Computed distance to the site's neighbours and change in volume per atom of selenium-doped crystals

Scope: 8 selenium-doped crystals. Quantities: distance to the site's neighbours and change in volume per atom. All were calculated with GFN1-xTB in tblite 0.8.0.

```
crystal    crystal structure                                                                defect  mean distance to neighbours (Å)  change in volume (%)
In4As3P                P-42m   Se-doped, +1.6% biaxial strain in the (001) plane, cell of 32 atoms                            2.701                   1.3
Ga2AsP                  P3m1                                            Se-doped, cell of 36 atoms                            2.590                   1.7
AlGa2As2P               Imm2                                            Se-doped, cell of 30 atoms                            2.565                   2.5
Al2AsP                  P3m1  Se-doped, +1.2% biaxial strain in the (0001) plane, cell of 36 atoms                            2.512                   0.2
AlP                     Imm2     Se-doped, −1% biaxial strain in the (110) plane, cell of 32 atoms                            2.504                   1.8
Al3Ga4As7                 Cm                                            Se-doped, cell of 28 atoms                            2.493                   2.4
AlGa2As3                P3m1                                            Se-doped, cell of 24 atoms                            2.489                   2.7
BN                  wurtzite                                            Se-doped, cell of 36 atoms                            1.849                   6.4
```

The distance to the site's neighbours of Se-doped In4As3P is the largest in the set (2.701 Å). The distance to the site's neighbours of Se-doped BN is the smallest (1.849 Å). In most cases, a larger change in volume per atom goes with a smaller distance to the site's neighbours. An exception: Se-doped Ga2AsP has a larger change in volume per atom than Se-doped Al2AsP (1.7 %, 0.2 %), but a larger distance to the site's neighbours (2.590 Å, 2.512 Å). For crystals that contain phosphorus (5 of them), the average distance to the site's neighbours is 2.574 Å. For the others it is 2.277 Å.